Each of the 11 films that contain nickel in this table comes with its maximum atomic spin moment, density of states near the Fermi level and work function, as calculated with RPBE in SIESTA. Before these calculations, the structures had been relaxed with PBEsol.

<table>
<tr><th>crystal</th><th>crystal structure</th><th>film</th><th>max. spin moment of an atom (μB)</th><th>DOS within 0.2 eV of the Fermi level (states/eV per atom)</th><th>work function (eV)</th></tr>
<tr><td>MnInNi2(110)</td><td>Heusler</td><td>4.2 Å</td><td>3.9</td><td>0.66</td><td>4.07</td></tr>
<tr><td>MnNi2Sn(110)</td><td>Heusler</td><td>8.4 Å</td><td>3.9</td><td>0.61</td><td>4.02</td></tr>
<tr><td>FeNi(11-20)</td><td>WC type</td><td>3.7 Å</td><td>3.1</td><td>1.24</td><td>3.73</td></tr>
<tr><td>FeNiB2(010)</td><td>Amm2</td><td>4.3 Å</td><td>2.1</td><td>0.72</td><td>4.32</td></tr>
<tr><td>CoNiPd(11-20)</td><td>P3m1</td><td>6.5 Å</td><td>2.1</td><td>1.13</td><td>4.13</td></tr>
<tr><td>CoNiCu(11-20)</td><td>P3m1</td><td>6.2 Å</td><td>1.9</td><td>1.08</td><td>4.03</td></tr>
<tr><td>CoNiRu(100)</td><td>P2_1/m</td><td>8.7 Å</td><td>1.5</td><td>1.54</td><td>4.25</td></tr>
<tr><td>Ni4Pt(100)</td><td>C2/m</td><td>10.8 Å</td><td>0.8</td><td>1.60</td><td>4.44</td></tr>
<tr><td>AlGaNi6(111)</td><td>–</td><td>8 Å, Al at the surface</td><td>0.3</td><td>0.96</td><td>4.46</td></tr>
<tr><td>GaNi6Ge(111)</td><td>–</td><td>8 Å, Ge at the surface</td><td>0.3</td><td>1.00</td><td>4.34</td></tr>
<tr><td>GaNi6Si(111)</td><td>–</td><td>8 Å, Si at the surface</td><td>0.2</td><td>1.00</td><td>4.43</td></tr>
</table>

Look down the table and a trend appears: crystals whose work function is larger usually have a maximum atomic spin moment that is smaller. Compare MnInNi2(110) with FeNi(11-20). MnInNi2(110) has a larger work function, 4.07 eV against 3.73 eV, and still its maximum atomic spin moment, at 3.9 μB, is larger than that of FeNi(11-20), at 3.1 μB. Take MnNi2Sn(110) and CoNiCu(11-20). Their work functions are almost equal, at 4.02 eV and 4.03 eV, while their maximum atomic spin moments, at 3.9 μB and 1.9 μB, are clearly different. Among the 3 crystals that contain gallium, the mean work function is 4.41 eV. The remaining crystals average 4.12 eV.